Crystals of space group P6_3/mmc that contain nitrogen: density and lattice parameter a

The density and lattice parameter a of 11 crystals of space group P6_3/mmc that contain nitrogen were calculated with LDA. The program was GPAW. The results are in the table. The mean atomic mass needs no calculation of the crystal. The formula is enough. The volumes here come from LDA. They are usually slightly smaller than measured, so the densities are slightly high.

<table>
<tr><th>crystal</th><th>density (g/cm³)</th><th>a (Å)</th><th>mean atomic mass (u)</th></tr>
<tr><td>BN</td><td>2.40</td><td>2.4875</td><td>12.4</td></tr>
<tr><td>ScN</td><td>3.84</td><td>3.6526</td><td>29.5</td></tr>
<tr><td>CrN</td><td>7.17</td><td>2.6349</td><td>33.0</td></tr>
<tr><td>TiMoN2</td><td>7.58</td><td>2.8137</td><td>43.0</td></tr>
<tr><td>NbMoN2</td><td>9.08</td><td>2.8373</td><td>54.2</td></tr>
<tr><td>MoN</td><td>9.54</td><td>2.8094</td><td>55.0</td></tr>
<tr><td>ScTaN2</td><td>10.26</td><td>3.0192</td><td>63.5</td></tr>
<tr><td>YTaN2</td><td>10.73</td><td>3.1252</td><td>74.5</td></tr>
<tr><td>WMoN2</td><td>13.23</td><td>2.8080</td><td>77.0</td></tr>
<tr><td>LuTaN2</td><td>14.37</td><td>3.0902</td><td>96.0</td></tr>
<tr><td>WN</td><td>16.86</td><td>2.8127</td><td>98.9</td></tr>
</table>

Sort the crystals by lattice parameter a. The mean atomic mass then rises and falls without a clear trend.